### Table of minimum direct gaps for crystals that contain selenium

The minimum direct gaps listed here for 11 crystals that contain selenium are calculated values (r2SCAN, VASP). Geometries come from an earlier relaxation with PBE+D3(BJ). The mean atomic mass is taken from the formula, not computed.

```
crystal            minimum direct gap (eV)  mean atomic mass (u)
Sb2Se3 (Pnma)                          1.0                 96.09
W3MoTe4Se4 (Pmm2)                      1.0                122.81
HgAsSe3 (C2/m)                         0.5                102.48
Al4Te2SeS (P3m1)                       1.7                 59.27
Sn2SeS3 (Cm)                           1.5                 68.76
WMoSe2S2 (R3m)                         1.6                 83.64
WTeSe (P-6m2)                          0.8                130.14
Sb2Te2Se (Cm)                          0.2                115.54
MoSe2 (R3m)                            1.6                 84.63
In4TeSeS2 (R3m)                        0.6                 91.25
Sn3Se5S (R3)                           1.1                 87.01
```

The minimum direct gap ranges from 0.2 eV for Sb2Te2Se to 1.7 eV for Al4Te2SeS. In this table, a higher mean atomic mass usually comes with a smaller minimum direct gap. An exception: W3MoTe4Se4 has a higher mean atomic mass than In4TeSeS2 (122.81 u against 91.25 u), yet its minimum direct gap is larger (1.0 eV against 0.6 eV). Crystals that contain molybdenum (3 in the table) average 1.4 eV in minimum direct gap, while the others average 0.9 eV.